This memo covers 9 films with (11-20) faces that contain nitrogen. For each one the table gives ionisation energy, electron affinity and band gap, as calculated with PBE in CP2K. We did not relax the structures in this step. That had already been done with PBEsol.

| crystal | crystal structure | film | ionisation energy (eV) | electron affinity (eV) | band gap (eV) |
|---|---|---|---|---|---|
| ZnGeN2(11-20) | R3m | 6.4 Å | 5.646 | 4.87 | 0.775 |
| AlIn3N4(11-20) | P3m1 | 6.9 Å | 5.444 | 4.63 | 0.815 |
| AlGaIn2N4(11-20) | R3m | 5.0 Å | 4.989 | 4.44 | 0.550 |
| B2PN(11-20) | P3m1 | 5.8 Å | 5.304 | 4.42 | 0.883 |
| In3As2N(11-20) | P3m1 | 4.0 Å | 5.248 | 3.78 | 1.470 |
| Hf2AgN3(11-20) | R-3m | 9.8 Å | 4.414 | 2.63 | 1.786 |
| ScAlGaN3(11-20) | P3m1 | 9.7 Å | 4.545 | 2.59 | 1.952 |
| AlN(11-20) | P6_3/mmc | 13.2 Å | 4.673 | 2.53 | 2.143 |
| AlBN2(11-20) | P3m1 | 8.6 Å | 5.124 | 2.40 | 2.725 |

In most cases a larger electron affinity goes along with a smaller band gap. ZnGeN2(11-20) goes against this: its electron affinity is larger than that of AlGaIn2N4(11-20) (4.87 eV against 4.44 eV), yet its band gap is larger (0.775 eV against 0.550 eV). The 3 crystals that contain indium have a mean band gap of 0.945 eV, against 1.711 eV for the rest. Of all the crystals listed, AlBN2(11-20) has the largest band gap (2.725 eV) and AlGaIn2N4(11-20) the smallest (0.550 eV).